Point defects in crystals that contain sodium: calculated density of states near the Fermi level, substitution energy and distance to the site's neighbours

The values in the table below are the density of states near the Fermi level, substitution energy and distance to the site's neighbours of 7 point defects in crystals that contain sodium, calculated with PBEsol using VASP 6.6.1.

```
crystal     crystal structure                      defect  DOS within 0.4 eV of the Fermi level (states/eV per atom)  substitution energy (eV)  mean distance to neighbours (Å)
NaZnH3       cubic perovskite  Cd-doped, cell of 40 atoms                                                      0.110                      2.72                           2.6074
NaCu2             cubic Laves  Zn-doped, cell of 24 atoms                                                      0.288                     -0.37                           2.5371
Na2BrN                  P-6m2   O-doped, cell of 32 atoms                                                      0.323                     -1.76                           1.5745
Na3In2Ag                Fd-3m  Au-doped, cell of 24 atoms                                                      0.343                     -0.57                           2.9032
NaZrAl4                    Pm  In-doped, cell of 24 atoms                                                      0.480                      0.05                           3.0783
NaLiFe2As2               P4mm   P-doped, cell of 24 atoms                                                      0.577                     -0.71                           2.1835
NaMg4Sc                 F-43m  Ta-doped, cell of 24 atoms                                                      0.834                      2.83                           3.4007
```

The substitution energy and the distance to the site's neighbours broadly go together here, so that a higher substitution energy usually comes with a larger distance to the site's neighbours. An example that does not follow the pattern is Cd-doped NaZnH3, whose substitution energy of 2.72 eV exceeds the -0.57 eV of Au-doped Na3In2Ag, while the distance to the site's neighbours of Cd-doped NaZnH3 (2.6074 Å) is smaller than that of Au-doped Na3In2Ag (2.9032 Å). The distance to the site's neighbours ranges from 1.5745 Å for O-doped Na2BrN up to 3.4007 Å for Ta-doped NaMg4Sc. These are neutral defects, and their energies assume the atoms are exchanged with the pure elements.